### Calculated net spin moment per atom, density, degree of spin polarisation near the Fermi level and mean nearest-neighbour distance of crystals that contain nickel

All net spin moment per atom, density, degree of spin polarisation near the Fermi level and mean nearest-neighbour distance values in the following table come from PBE calculations in VASP 6.6.1. The table covers 9 crystals that contain nickel.

| crystal | structure | net moment per atom (μB) | density (g/cm³) | degree of spin polarisation (%) | mean nearest-neighbour distance (Å) |
|---|---|---|---|---|---|
| Ni4HCl | P2/m | 0.317 | 6.087 | 55 | 1.89 |
| MnCoNi2B4 | Pm | 0.087 | 7.120 | 17 | 1.96 |
| Co2NiSn2S2 | C2/m | 0.228 | 7.027 | 8 | 2.33 |
| Mn3Ni3Ge2 | R-3m | 0.766 | 8.527 | 11 | 2.46 |
| CoNiCu2 | Pmm2 | 0.486 | 8.912 | 55 | 2.48 |
| Co3Ni3Cu2 | P4mm | 0.840 | 8.919 | 70 | 2.49 |
| Ni3Pd | C2/m | 0.584 | 9.693 | 79 | 2.50 |
| Co2NiRu | R3m | 0.863 | 9.781 | 35 | 2.50 |
| ZnCdFeNi | Pmm2 | 0.738 | 8.434 | 49 | 2.63 |

The largest net spin moment per atom in the table belongs to Co2NiRu (0.863 μB), the smallest to MnCoNi2B4 (0.087 μB). A higher density tends to come with a larger net spin moment per atom here, although the pattern is not strict. There are exceptions, such as MnCoNi2B4 and Ni4HCl: MnCoNi2B4 has the higher density (7.120 g/cm³ against 6.087 g/cm³), yet its net spin moment per atom is smaller (0.087 μB against 0.317 μB). CoNiCu2 and Co3Ni3Cu2 have nearly the same density (8.912 g/cm³ and 8.919 g/cm³) but clearly different net spin moments per atom (0.486 μB and 0.840 μB). Calculations of this kind do not tell us whether all of these crystals can be made, and some of them exist only on paper.